# Calculated density, mean nearest-neighbour distance and formation energy of crystals that contain niobium

The values of density, mean nearest-neighbour distance and formation energy in this table are calculated, not measured. They come from PBEsol runs in VASP for 10 crystals that contain niobium.

| crystal | density (g/cm³) | mean nearest-neighbour distance (Å) | formation energy (eV/atom) |
|---|---|---|---|
| Nb2NiPt (P2/m) | 12.23 | 2.65 | -0.397 |
| Ta2NbSi6 (C222) | 8.02 | 2.57 | -0.609 |
| Nb4AsP3 (Cm) | 7.03 | 2.53 | -1.007 |
| NbP (zinc blende) | 4.88 | 2.39 | -0.021 |
| Ta5NbC6 (Pmmm) | 13.49 | 2.22 | -0.665 |
| TaNbC2 (P321) | 10.38 | 2.15 | -0.129 |
| Nb4C3N2 (C2/m) | 6.93 | 2.13 | -0.556 |
| ZrNb3O8 (I-42m) | 6.51 | 2.01 | -2.728 |
| LiNbSO2 (Cc) | 4.12 | 2.00 | -2.004 |
| LiNbO3 (C2/c) | 4.12 | 1.94 | -2.634 |

The mean nearest-neighbour distance and the density tend to rise together. Some crystals do not follow this. Ta2NbSi6 and Ta5NbC6 do not fit the tendency. The mean nearest-neighbour distance is 2.57 Å for Ta2NbSi6 and 2.22 Å for Ta5NbC6. The density is 8.02 g/cm³ for Ta2NbSi6 and 13.49 g/cm³ for Ta5NbC6, so the density of Ta2NbSi6 is lower. The mean nearest-neighbour distance is largest for Nb2NiPt, with 2.65 Å. It is smallest for LiNbO3, with 1.94 Å.